Crystals that contain lead compared by elastic constant C44, shear modulus and formation energy

This memo covers 7 crystals that contain lead. Their elastic constant C44, shear modulus and formation energy come from PBE calculations run in Quantum ESPRESSO and are given in the table that follows.

```
crystal   structure  C44 (GPa)  shear modulus (GPa)  formation energy (eV/atom)
CsPbIF2      P4/mmm       3.35                   10                      -1.934
SiPbO4        F-43m       8.00                    6                      -1.426
CaPbS2       P4/mmm      22.11                   32                      -1.349
CaPbTe2      P4/mmm      13.65                   22                      -1.028
CuPbPF       P4/mmm      17.64                   26                      -0.581
ZnPbS2         R-3m      24.19                   15                      -0.473
LaPb3    Cu3Au type      26.73                   21                      -0.448
```

Sorting by elastic constant C44 and by formation energy gives broadly similar orders, since crystals with a higher elastic constant C44 tend to have a higher formation energy. When CaPbS2 and CaPbTe2 are compared, the tendency is reversed: CaPbS2 has the higher elastic constant C44, 22.11 GPa against 13.65 GPa, yet its formation energy is lower, -1.349 eV/atom against -1.028 eV/atom. Of the crystals listed, LaPb3 has the highest elastic constant C44 (26.73 GPa) and CsPbIF2 has the lowest elastic constant C44 (3.35 GPa).